### A table of mean nearest-neighbour distance, band gap and density for crystals that contain rubidium

The mean nearest-neighbour distance, band gap and density of 13 crystals that contain rubidium were calculated with PBEsol in VASP, and the results are collected in the following table. Unlike the other columns, the mean atomic mass needs no calculation of this kind, since it follows from the formula.

```
crystal              structure  mean nearest-neighbour distance (Å)  band gap (eV)  density (g/cm³)  mean atomic mass (u)
Rb3CoF6                 I4/mmm                                 2.15            0.0             3.77                  42.9
RbMnBi                  P4/nmm                                 3.11            0.0             5.92                 116.5
Rb2Ge2Br3Cl3             P-4m2                                 2.85            0.3             3.67                  66.2
Rb2YTe2F                  Cmmm                                 2.85            0.8             4.55                  89.0
CsRbAu2Te2                Pmm2                                 2.96            0.9             6.47                 144.6
RbLiS2                    P3m1                                 2.60            1.4             2.49                  39.1
RbSnF3        cubic perovskite                                 2.53            1.4             4.26                  52.2
Rb2TaNbO6                   Pm                                 2.10            2.0             6.78                  54.1
Rb2ScInSe4               I-42m                                 2.80            2.1             4.57                  80.8
RbK2TaO8                   I-4                                 1.85            3.2             4.23                  39.4
Rb4IF3                   Pm-3m                                 3.19            4.3             3.36                  65.7
Rb3Ca2Cl7               I4/mmm                                 2.83            4.9             2.57                  48.7
RbMgF3                P6_3/mmc                                 2.17            6.9             3.99                  33.4
```

Broadly speaking, the crystals with a higher mean atomic mass are also those with a larger mean nearest-neighbour distance, though the link is a tendency rather than a rule. Rb2TaNbO6 and RbLiS2 go against this tendency. Rb2TaNbO6 has the higher mean atomic mass (54.1 u against 39.1 u), yet its mean nearest-neighbour distance is smaller: 2.10 Å against 2.60 Å.

A similar mean atomic mass does not guarantee a similar mean nearest-neighbour distance. For RbLiS2 and RbK2TaO8 the mean atomic mass is 39.1 u and 39.4 u, but the mean nearest-neighbour distance is 2.60 Å and 1.85 Å. The mean nearest-neighbour distance ranges from 1.85 Å for RbK2TaO8 up to 3.19 Å for Rb4IF3.